# Calculated density, mean nearest-neighbour distance and formation energy of crystals of space group P2_13 that contain silicon

Here we collect the density, mean nearest-neighbour distance and formation energy of 11 crystals of space group P2_13 that contain silicon. The values come from calculations with PET-OMat-S, run in UPET 0.3.1.

| crystal | density (g/cm³) | mean nearest-neighbour distance (Å) | formation energy (eV/atom) |
|---|---|---|---|
| CrSi | 5.51 | 2.3164 | −0.290 |
| MnSi | 5.97 | 2.2897 | −0.487 |
| NiSi | 6.30 | 2.3605 | −0.398 |
| FeSi | 6.34 | 2.2655 | −0.515 |
| CoSi | 6.65 | 2.3065 | −0.613 |
| MoSi | 7.11 | 2.4460 | −0.358 |
| PdSi | 7.69 | 2.5863 | −0.371 |
| BaPtSi | 7.84 | 2.6545 | −0.880 |
| RuSi | 8.09 | 2.3828 | −0.620 |
| PtSi | 12.06 | 2.4646 | −0.444 |
| IrSi | 13.43 | 2.4672 | −0.588 |

- Of all crystals here, BaPtSi has the largest mean nearest-neighbour distance, with 2.6545 Å. At the other end is FeSi, with 2.2655 Å.
- In most cases, a higher density comes with a larger mean nearest-neighbour distance.
- FeSi and CrSi break the pattern. The density is 6.34 g/cm³ for FeSi and 5.51 g/cm³ for CrSi. The mean nearest-neighbour distance is 2.2655 Å for FeSi and 2.3164 Å for CrSi, so that of FeSi is smaller.
- CoSi and NiSi also break the trend. CoSi has the higher density, 6.65 g/cm³ compared with 6.30 g/cm³. But its mean nearest-neighbour distance, 2.3065 Å, is smaller than the 2.3605 Å of NiSi.
- Along NiSi 2.3605 Å, PdSi 2.5863 Å, PtSi 2.4646 Å, only one element is replaced, each time by the next one down its group. The mean nearest-neighbour distance changes direction along the way.